We tabulate the substitution energy, maximum atomic spin moment and gap between filled and empty levels for 6 antimony-doped crystals. Every entry was calculated. The method is PBE, and the program is GPAW.

```
crystal  crystal structure                                                               defect  substitution energy (eV)  max. spin moment of an atom (μB)  gap between filled and empty levels (eV)
TiMnO3                 R-3                                           Sb-doped, cell of 40 atoms                       6.3                               4.2                                     0.198
MnSe                  R-3m                                           Sb-doped, cell of 28 atoms                       1.6                               4.1                                     0.000
MgF2                rutile  Sb-doped, +1.5% biaxial strain in the (001) plane, cell of 24 atoms                       7.2                               0.3                                     0.804
Al2SeS                   –                                    Sb-doped, sheet, cell of 36 atoms                       2.8                               0.2                                     0.000
Cd2SeS                P3m1                                           Sb-doped, cell of 36 atoms                       2.4                               0.2                                     0.038
GaS                      –                                    Sb-doped, sheet, cell of 36 atoms                       2.5                               0.2                                     0.124
```

3 crystals contain selenium. Their mean gap between filled and empty levels is 0.013 eV. The mean for the others is 0.375 eV. Crystals with a higher substitution energy mostly have a larger gap between filled and empty levels as well. This is a tendency, not a strict rule. Sb-doped Al2SeS and Sb-doped Cd2SeS go against this tendency. Sb-doped Al2SeS has the higher substitution energy, 2.8 eV against 2.4 eV. Yet its gap between filled and empty levels is smaller, 0.000 eV against 0.038 eV.